## Computed gap between filled and empty levels, maximum shift of a host atom and defect formation energy across oxygen vacancies

For 10 oxygen vacancies, the gap between filled and empty levels, maximum shift of a host atom and defect formation energy were calculated with PBEsol using VASP 6.6.1, and the table gives the results.

| crystal | crystal structure | defect | gap between filled and empty levels (eV) | max. shift of a host atom (Å) | defect formation energy (eV) |
|---|---|---|---|---|---|
| Cd2Sb2O7 | Fd-3m | O vacancy (4-fold site), cell of 43 atoms | 0.00 | 0.085 | 3.364 |
| ScGa2InO6 | P3m1 | O vacancy (next to 1 Ga and 3 In), cell of 29 atoms | 0.45 | 0.226 | 4.365 |
| Zn4CdO5 | R3m | O vacancy (site 4 of 5), cell of 29 atoms | 0.64 | 0.303 | 3.910 |
| TiO2 | P6_422 | O vacancy, cell of 26 atoms | 0.67 | 0.343 | 6.097 |
| Zn2Sn3O8 | P6_3mc | O vacancy (next to 3 Sn), cell of 25 atoms | 0.72 | 0.075 | 3.853 |
| ScBiSO2 | P-6m2 | O vacancy (4-fold site), cell of 29 atoms | 0.83 | 0.119 | 3.430 |
| Ta2O5 | Pbam | O vacancy (site 3 of 3), cell of 27 atoms | 0.93 | 0.480 | 6.363 |
| Ga3InO6 | Cm | O vacancy (site 4 of 6), cell of 29 atoms | 1.75 | 0.253 | 4.407 |
| Ge4PbO9 | C2 | O vacancy (site 5 of 5), cell of 27 atoms | 2.41 | 0.270 | 3.633 |
| SiO2 | I-4m2 | O vacancy (site 1 of 3), cell of 29 atoms | 4.92 | 0.254 | 5.704 |

The maximum shift of a host atom ranges from 0.075 Å for the O vacancy in Zn2Sn3O8 to 0.480 Å for the O vacancy in Ta2O5. Where the defect formation energy is higher, the maximum shift of a host atom is usually larger too. The tendency fails for the O vacancy in ScGa2InO6 and the O vacancy in Ge4PbO9. Although the O vacancy in ScGa2InO6 has the higher defect formation energy, 4.365 eV against 3.633 eV, its maximum shift of a host atom of 0.226 Å is smaller than the 0.270 Å of the O vacancy in Ge4PbO9. Another case runs against the trend. The O vacancy in Zn2Sn3O8 has a higher defect formation energy than the O vacancy in ScBiSO2, 3.853 eV against 3.430 eV, but its maximum shift of a host atom of 0.075 Å is smaller than the 0.119 Å of the O vacancy in ScBiSO2.

All defects are neutral, with energies given for atoms exchanged with the pure elements.